Here we have 15 crystals of four elements, and for each one the elastic constant C12, elastic constant C13 and mean nearest-neighbour distance were calculated with PET-OMAD-S, using UPET.

| crystal | C12 (GPa) | C13 (GPa) | mean nearest-neighbour distance (Å) |
|---|---|---|---|
| CsCaIBr2 (P4/mmm) | 9.22 | 7 | 3.10 |
| Y3Sc2InSb6 (P3m1) | 37.49 | 51 | 2.98 |
| HgSnTeSe (R3m) | 43.56 | 49 | 2.94 |
| Pb4TeSe2S (P3m1) | 42.79 | 13 | 2.93 |
| KNaAl2Te4 (I422) | 17.27 | 8 | 2.84 |
| MgHgTeSe (R3m) | 36.71 | 28 | 2.68 |
| In8Sb4AsP3 (P3m1) | 38.59 | 27 | 2.63 |
| GaCdSbSe (R3m) | 34.05 | 29 | 2.55 |
| AlCd2AgSe4 (I-42m) | 47.52 | 47 | 2.49 |
| Ga6Sb2AsP3 (P3m1) | 40.15 | 34 | 2.42 |
| Li2PbPN (P4/mmm) | 51.87 | 27 | 2.25 |
| ZnHgSiS4 (I-4) | 47.53 | 26 | 2.23 |
| Ga3In3As2N4 (P3m1) | 82.82 | 68 | 2.17 |
| Ta3Nb2VN6 (P31m) | 211.37 | 154 | 2.04 |
| MgGa2GeN4 (I-4) | 130.78 | 130 | 1.92 |

If you sort by elastic constant C12, the mean nearest-neighbour distances tend to drop as you go, so a higher elastic constant C12 mostly goes with a smaller mean nearest-neighbour distance. The tendency does not hold for every pair. HgSnTeSe has the higher elastic constant C12 (43.56 GPa against 34.05 GPa for GaCdSbSe), yet its mean nearest-neighbour distance of 2.94 Å is larger than that of GaCdSbSe, at 2.55 Å.